## Computed mean nearest-neighbour distance and minimum optical phonon frequency of some crystals of the Cu3Au type that contain indium

Calculations with PBEsol in GPAW give the mean nearest-neighbour distance and minimum optical phonon frequency of the 10 crystals of the Cu3Au type that contain indium collected in the table.

```
crystal  mean nearest-neighbour distance (Å)  min. optical phonon at Γ (cm⁻¹)
InFe3                                   2.66                              142
InIr3                                   2.78                              100
InPt3                                   2.82                              103
InAg3                                   2.92                               98
YIn3                                    3.22                               95
NaIn3                                   3.26                               67
CaIn3                                   3.27                               77
LaIn3                                   3.32                               75
SrIn3                                   3.36                               62
BaIn3                                   3.47                               39
```

The largest mean nearest-neighbour distance in the table belongs to BaIn3, at 3.47 Å, and the smallest to InFe3, at 2.66 Å. Crystals with a larger mean nearest-neighbour distance mostly have a lower minimum optical phonon frequency. Not every pair fits, however. For InPt3 and InIr3 the mean nearest-neighbour distance is 2.82 Å and 2.78 Å, and the minimum optical phonon frequency is 103 cm⁻¹ and 100 cm⁻¹, so the larger mean nearest-neighbour distance here goes with the higher minimum optical phonon frequency. In the series CaIn3 3.27 Å, SrIn3 3.36 Å, BaIn3 3.47 Å, only one element changes, moving down its group, and the mean nearest-neighbour distance rises at each step.